## Calculated electron affinity, ionisation energy and band gap for films with (010) faces

Scope: 8 films with (010) faces. Quantities: electron affinity, ionisation energy and band gap. All were calculated with PBEsol in SIESTA 5.4.2. Structures were not relaxed in these runs. They had been relaxed earlier with r2SCAN.

| crystal | crystal structure | film | electron affinity (eV) | ionisation energy (eV) | band gap (eV) |
|---|---|---|---|---|---|
| Nb2O5(010) | Pmmn | 19.3 Å | 4.615 | 5.7 | 1.12 |
| YSc2AlInN5(010) | Imm2 | 4.6 Å | 2.629 | 3.7 | 1.06 |
| BaZnF4(010) | Cmc2_1 | 14.6 Å | 2.259 | 7.2 | 4.89 |
| AlGa2As3(010) | Imm2 | 18.1 Å | 4.136 | 5.0 | 0.90 |
| ScInN2(010) | Pmc2_1 | 12.2 Å | 3.940 | 5.2 | 1.22 |
| TaVO5(010) | P2_1/m | 5.6 Å | 4.723 | 6.7 | 2.02 |
| Zn2CdHg2Te5(010) | Imm2 | 6.7 Å | 3.607 | 5.0 | 1.36 |
| SiO2(010) | Cc | 8.7 Å | 4.786 | 6.5 | 1.67 |

Sorting by ionisation energy roughly sorts by band gap too. A higher ionisation energy mostly means a larger band gap. An exception: Nb2O5(010) has a higher ionisation energy than Zn2CdHg2Te5(010) (5.7 eV, 5.0 eV), but a smaller band gap (1.12 eV, 1.36 eV). BaZnF4(010) has the largest band gap in the table, at 4.89 eV. AlGa2As3(010) has the smallest, at 0.90 eV.